Computed effective electron mass, formation energy and volume per atom for crystals of four elements

This memo reports the effective electron mass, formation energy and volume per atom of 7 crystals of four elements. All values were calculated with r2SCAN using VASP.

```
crystal     structure  electron mass (mₑ)  formation energy (eV/atom)  volume per atom (Å³)
Zr3Hf3N4O6         Cm               1.157                      -3.025                  14.0
Y2ScIn3N6          C2               0.192                      -0.995                  13.2
YAl2In2N5       I-4m2               0.196                      -0.923                  13.8
Mg2Hg2SeS3       P3m1               0.129                      -0.871                  25.2
ScAlIn4N6          Pm               0.151                      -0.479                  11.8
AlGaIn3P5      C222_1               0.121                      -0.452                  23.5
AlGaIn3N5         R3m               0.088                      -0.437                  13.7
```

The data indicate that formation energy and effective electron mass tend to move in opposite directions. A higher formation energy is mostly accompanied by a smaller effective electron mass. The tendency is not followed by YAl2In2N5 and Y2ScIn3N6. Here YAl2In2N5 has the higher formation energy, -0.923 eV/atom compared with -0.995 eV/atom, while its effective electron mass of 0.196 mₑ is larger than the value of 0.192 mₑ for Y2ScIn3N6. Separating the 4 crystals that contain aluminium from the rest gives mean effective electron masses of 0.139 mₑ and 0.493 mₑ, respectively.

Whether all of these crystals can be made is not shown by calculations of this kind. Several may exist only on paper.